Below are 12 point defects in crystals that contain zirconium, each with its change in volume per atom and distance to the site's neighbours as calculated with PBE in VASP.

| crystal | crystal structure | defect | change in volume (%) | mean distance to neighbours (Å) |
|---|---|---|---|---|
| ZrV2 | cubic Laves | 25% Ta | 5.8 | 2.68 |
| ZrHf3N4 | I4/mmm | 25% C | 2.0 | 2.28 |
| ZrHfO4 | P-4m2 | 12.5% Y | 1.0 | 2.24 |
| BaZrO3 | I4/mcm | N-doped, cell of 30 atoms | 0.5 | 2.16 |
| ZrHf4N5 | Immm | 10% O | 0.2 | 2.35 |
| ZrPtSi | Pnma | Zn-doped, cell of 24 atoms | 0.1 | 2.54 |
| ZrTa4C5 | R-3m | 8.33% W | -0.4 | 2.24 |
| Ba2ZrSnO6 | Fm-3m | Nb-doped, cell of 40 atoms | -0.4 | 2.06 |
| Zr2Hf2WC5 | R-3m | 6.67% N | -0.4 | 2.32 |
| Zr2SeO3 | Pmm2 | V-doped, cell of 24 atoms | -1.5 | 2.05 |
| ZrCdSb2 | P3m1 | 16.7% Cu | -2.7 | 2.71 |
| ZrHfMo4 | F-43m | 25% Cr | -4.4 | 2.63 |

Of all entries, ZrV2 with 25% Ta reaches the largest change in volume per atom (5.8 %), while ZrHfMo4 with 25% Cr shows the smallest (-4.4 %). The change in volume per atom does not follow the distance to the site's neighbours in any clear way here.